### Table of effective electron mass and band gap for crystals of three elements

The table below lists effective electron mass and band gap for 9 crystals of three elements. All values were calculated with BLYP in SIESTA. The structures were not relaxed with the method used here. That step was done with r2SCAN.

```
crystal,structure,electron mass (mₑ),band gap (eV)
TiSiO4,P-3m1,1.21,3.26
Ba2Bi2O5,P2_1/c,0.58,2.00
SiGeO4,P-3m1,0.52,3.71
Ca2GeO4,Pbam,0.40,2.86
Ca2PbO4,Pbam,0.39,1.60
PbZrO3,cubic perovskite,0.28,2.42
HfPbO3,cubic perovskite,0.28,2.50
Mg2Zn3O5,Imm2,0.26,1.90
SnPbO3,cubic perovskite,0.23,1.12
```

Crystals with a larger band gap mostly have a larger effective electron mass as well. It is a tendency, not a strict rule. Ca2GeO4 is one case that doesn't fit. Its band gap of 2.86 eV is larger than the 2.00 eV of Ba2Bi2O5. Its effective electron mass of 0.40 mₑ is smaller than the 0.58 mₑ of Ba2Bi2O5. For the 4 crystals that contain lead, I get a mean band gap of 1.91 eV. The remaining ones give 2.75 eV. Measured band gaps are usually larger than those calculated with BLYP.